Calculated mean nearest-neighbour distance and minimum optical phonon frequency across crystals of space group R3m that contain sulfur

Calculations with PBE in VASP supply the mean nearest-neighbour distance and minimum optical phonon frequency of 11 crystals of space group R3m that contain sulfur, which the following table sets side by side.

\begin{tabular}{lrr}
\hline
crystal & mean nearest-neighbour distance (Å) & min. optical phonon at Γ (cm⁻¹) \\
\hline
CdZnS2 & 2.41 & 55.9 \\
Al2CS & 2.04 & 147.7 \\
LiAlS2 & 2.24 & 91.3 \\
MgHg4S5 & 2.56 & 20.1 \\
Y4CdAs4S & 2.72 & 18.7 \\
BaCdSO & 2.60 & 25.8 \\
BeHgS2 & 2.21 & 58.0 \\
Cu3TeS3Cl & 2.33 & 54.2 \\
MgGeSeS & 2.68 & 65.3 \\
MgZn2Cd2S5 & 2.43 & 33.3 \\
Hg5Se2S3 & 2.62 & 17.4 \\
\hline
\end{tabular}

Where the minimum optical phonon frequency is higher, the mean nearest-neighbour distance tends to be smaller. With a minimum optical phonon frequency of 65.3 cm⁻¹, MgGeSeS outranks MgZn2Cd2S5 at 33.3 cm⁻¹. Its mean nearest-neighbour distance, however, comes out larger: 2.68 Å for MgGeSeS against 2.43 Å for MgZn2Cd2S5. The minimum optical phonon frequency ranges from 17.4 cm⁻¹ for Hg5Se2S3 up to 147.7 cm⁻¹ for Al2CS.